Calculated band gaps of crystals that contain rubidium

Below are band gaps for 8 crystals that contain rubidium, as obtained from calculations with revTPSS in VASP. All structures were first relaxed with PBE and then used as input. Unlike the other columns, the mean atomic mass does not come from the calculations but from the formula.

```
crystal              band gap (eV)  mean atomic mass (u)
RbBi2 (cubic Laves)            0.0                 167.8
Rb3NbTe4 (I-42m)               1.6                 107.5
RbAuBr3 (C2/m)                 0.7                 104.4
RbHfCuN2 (P-4m2)               0.2                  71.1
Rb2Hf2O5 (P4/mmm)              2.1                  67.5
RbK3SeS4 (R3m)                 1.4                  45.6
RbLaMgMoO6 (F-43m)             2.0                  44.1
Rb3NbO8 (I-42m)                2.9                  39.8
```

The band gap ranges from 0.0 eV for RbBi2 to 2.9 eV for Rb3NbO8. Band gap and mean atomic mass tend to move in opposite directions here. Crystals with a larger band gap mostly show a lower mean atomic mass.

Rb3NbTe4 and RbHfCuN2 do not follow this tendency. Rb3NbTe4 has the larger band gap (1.6 eV against 0.2 eV), but its mean atomic mass is higher (107.5 u against 71.1 u). Averaged over the 3 entries that contain oxygen, the band gap is 2.3 eV, compared with 0.8 eV for the rest.

Calculations of this type leave open whether these crystals can all be made. Some of them have so far existed only on paper.